The rows hold 9 crystals of three elements. Their net spin moments per atom are calculated values, obtained with RPBE in PySCF. The structures were relaxed beforehand with PBEsol. Mean atomic mass comes from the formula alone, not from the calculations.

```
crystal  structure  mean atomic mass (u)  net moment per atom (μB)
Pr3InN       Pm-3m                 110.3                      1.47
CrCoBr4       Cmmm                  71.8                      0.63
BiFeO3         R3c                  62.6                      0.72
LaGdO3        P3m1                  68.8                      1.40
TiAlCo2     P4/mmm                  48.2                      0.24
Eu2ZnCd     P4/mmm                 120.4                      3.58
VMoN2       P4/mmm                  43.7                      0.16
Gd2SeO2      P-3m1                  85.1                      2.80
GdYO3         P3m1                  58.8                      1.40
```

Where the net spin moment per atom is larger, the mean atomic mass is mostly higher too. Exceptions exist. Take GdYO3: its net spin moment per atom, 1.40 μB, is larger than that of CrCoBr4, 0.63 μB. Yet its mean atomic mass, 58.8 u, is lower than that of CrCoBr4, 71.8 u. At the top for net spin moment per atom stands Eu2ZnCd, with 3.58 μB. At the bottom stands VMoN2, with 0.16 μB.